## Crystals of space group I4mm that contain oxygen: lattice parameter a and band gap

Listed below are 16 crystals of space group I4mm that contain oxygen together with their lattice parameter a and band gap. These values were obtained from calculations with PBE+D3(BJ) performed in VASP.

| crystal | a (Å) | band gap (eV) |
|---|---|---|
| ZnPb3O4 | 5.703 | 1.70 |
| ZrGePb2O6 | 5.659 | 2.62 |
| SnPb3O4 | 5.631 | 0.83 |
| LaY3I4O4 | 5.615 | 3.40 |
| CaZnSn2O4 | 5.558 | 1.59 |
| ZnCdSn2O4 | 5.550 | 0.80 |
| MgSn2PbO4 | 5.508 | 1.69 |
| MgZnSn2O4 | 5.483 | 1.51 |
| ZnCu3O4 | 5.466 | 0.00 |
| BiSb3Br4O4 | 5.427 | 1.56 |
| Ca3BiAsO7 | 4.069 | 0.00 |
| Ca3NbAsO7 | 3.986 | 0.00 |
| Ca3TaPO7 | 3.907 | 0.00 |
| Ca3TaBiO7 | 3.861 | 0.00 |
| Ca3AsPO7 | 3.861 | 0.00 |
| CuSn7O8 | 3.834 | 0.00 |

The lattice parameter a ranged from 3.834 Å for CuSn7O8 to 5.703 Å for ZnPb3O4. The lattice parameter a and the band gap tended to rise together: where the lattice parameter a was larger, the band gap was usually larger as well. An exception to this tendency was SnPb3O4: its lattice parameter a was larger than that of MgSn2PbO4 (5.631 Å against 5.508 Å), yet its band gap was smaller (0.83 eV against 1.69 eV). For SnPb3O4 and LaY3I4O4, the lattice parameter a nearly coincided (5.631 Å against 5.615 Å), but the band gap did not (0.83 eV against 3.40 eV).